The table below lists the mean nearest-neighbour distance and surface energy of 7 films with (010) faces, as calculated with MACE-MPA-0 in MACE.

| crystal | crystal structure | film | mean nearest-neighbour distance (Å) | surface energy (J/m²) |
|---|---|---|---|---|
| Zr2HfN3(010) | Pmmn | 4.6 Å | 2.188 | 1.3 |
| ScMnAu4(010) | C2/m | 3.6 Å | 2.678 | 1.1 |
| Cu2GeSe3(010) | Cc | 5.9 Å | 2.393 | 0.3 |
| NaCdSb(010) | Pnma | 11.8 Å | 2.982 | 0.4 |
| YSc3InN5(010) | Imm2 | 6.9 Å | 2.257 | 1.1 |
| Ta2VCN2(010) | Amm2 | 4.5 Å | 1.980 | 3.0 |
| CoPtSi2(010) | Pmc2_1 | 5.9 Å | 2.253 | 1.8 |

Crystals with a larger mean nearest-neighbour distance mostly have a lower surface energy. An exception is found in ScMnAu4(010) and Cu2GeSe3(010): ScMnAu4(010) has the larger mean nearest-neighbour distance of the two (2.678 Å against 2.393 Å), yet its surface energy is higher than that of Cu2GeSe3(010) (1.1 J/m² against 0.3 J/m²). NaCdSb(010) is found to have the largest mean nearest-neighbour distance in the table (2.982 Å), while Ta2VCN2(010) has the smallest (1.980 Å).